**Table of maximum shift of a host atom and density of states near the Fermi level for point defects in crystals that contain silver**

Listed here are 8 point defects in crystals that contain silver with their maximum shift of a host atom and density of states near the Fermi level, all calculated with PBEsol using VASP.

| crystal | crystal structure | defect | max. shift of a host atom (Å) | DOS within 0.4 eV of the Fermi level (states/eV per atom) |
|---|---|---|---|---|
| MgCdAg2 | Heusler | Mg-on-Cd antisite, cell of 32 atoms | 0.03 | 0.279 |
| Cu3Ag2Se4 | P-43m | Ag vacancy (site 2 of 2), cell of 35 atoms | 0.29 | 0.697 |
| SrAg4SbP | R3m | Ag-on-Sr antisite, cell of 28 atoms | 1.36 | 0.181 |
| AlCu6Ag7 | Pm | Cu vacancy (site 6 of 6), cell of 27 atoms | 0.12 | 0.294 |
| Ag | R-3m | Ag vacancy (site 2 of 2), cell of 26 atoms | 0.04 | 0.251 |
| Al9CuAgIr | P4mm | C interstitial, cell of 25 atoms | 0.56 | 0.338 |
| Al6Ag | C2/m | Al-on-Ag antisite, cell of 28 atoms | 0.03 | 0.360 |
| MgAg2 | Cmcm | Ag vacancy, cell of 35 atoms | 0.16 | 0.330 |

In this table the maximum shift of a host atom and the density of states near the Fermi level show no clear relation.